With HSE03 in VASP 6.6.1, the minimum direct gaps were calculated for 6 crystals that contain cobalt. The table collects the results. The geometries come from an earlier relaxation with r2SCAN. The column for mean atomic mass comes straight from the formula of each crystal, not from the calculations.

```
crystal	structure	minimum direct gap (eV)	mean atomic mass (u)
Na3In2CoO6	C2/m	4.018	37.79
CaCo2O4	Pmmn	3.807	31.71
MgCo2O4	Pmmn	3.436	29.45
CdCo2O4	Pmmn	3.123	42.04
ZrCoBi	half-Heusler	2.227	119.71
In2CoAg3O6	C2/m	2.141	59.01
```

Crystals with a higher mean atomic mass mostly have a smaller minimum direct gap, though not every pair follows this. Not every pair follows this. Na3In2CoO6 has a higher mean atomic mass than MgCo2O4, 37.79 u against 29.45 u, yet its minimum direct gap is larger: 4.018 eV against 3.436 eV. Of all entries, Na3In2CoO6 has the largest minimum direct gap (4.018 eV) and In2CoAg3O6 the smallest (2.141 eV).